What you see in the table are the minimum direct gaps of 8 crystals that contain germanium, calculated with MGGAC using VASP 6.6.1. These calculations use structures that were relaxed with a different method, r2SCAN. Unlike the other columns, the mean atomic mass is fixed by the formula alone.

| crystal | mean atomic mass (u) | minimum direct gap (eV) |
|---|---|---|
| Mg2GeSnO6 (R3) | 34 | 4.6 |
| Si7Ge (P-4m2) | 34 | 1.3 |
| Mg2Ge (antifluorite) | 40 | 2.8 |
| ZnGeN2 (R-3m) | 42 | 2.0 |
| Ge3P4 (P-43m) | 49 | 0.9 |
| Ge3Se4O2 (P1) | 63 | 2.4 |
| Mg2GeSnSe6 (R3) | 71 | 1.2 |
| Ge3Te2Se (I4/mmm) | 92 | 0.2 |

The minimum direct gap spans from 0.2 eV for Ge3Te2Se up to 4.6 eV for Mg2GeSnO6. In general, a higher mean atomic mass comes with a smaller minimum direct gap in this table, with some exceptions. Ge3Se4O2 and Si7Ge go against the trend. Ge3Se4O2 has the higher mean atomic mass of the two (63 u versus 34 u), but its minimum direct gap of 2.4 eV is larger than the 1.3 eV we get for Si7Ge. Group the crystals into those that contain magnesium, 3 of them, and the others. The mean minimum direct gap is 2.9 eV for the first group and 1.4 eV for the second.